I ran Hartree-Fock calculations in VASP for 9 crystals that contain sulfur, and the table gives the cohesive energies that came out of them. The geometries were fixed in advance by a relaxation with r2SCAN, and these calculations used them as they were. The column for mean atomic mass needs no calculation. It follows from the formula of each crystal.

| crystal | structure | mean atomic mass (u) | cohesive energy (eV/atom) |
|---|---|---|---|
| LiBS2 | I-42d | 20.5 | 2.9 |
| MgS | NiAs type | 28.2 | 2.7 |
| CuBS2 | I-42d | 34.6 | 2.5 |
| CuCSN | R3m | 30.4 | 2.5 |
| MgCdSeS | Pmm2 | 61.9 | 2.2 |
| SiS2 | rutile | 30.7 | 2.0 |
| ZnCdSeS | Pmm2 | 72.2 | 1.8 |
| InPSe2S2 | C2 | 61.3 | 1.6 |
| In2TeS4 | I4/m | 69.4 | 1.6 |

I find almost the same mean atomic mass for MgCdSeS and InPSe2S2, 61.9 u against 61.3 u, while the cohesive energy differs clearly: 2.2 eV/atom against 1.6 eV/atom. Crystals with a higher mean atomic mass mostly have a lower cohesive energy. Compare ZnCdSeS with InPSe2S2. Although ZnCdSeS has the higher mean atomic mass, 72.2 u against 61.3 u, its cohesive energy of 1.8 eV/atom is higher than that of InPSe2S2, 1.6 eV/atom. Averaged over the 3 crystals that contain selenium, the cohesive energy is 1.9 eV/atom, compared with 2.4 eV/atom for the remaining crystals.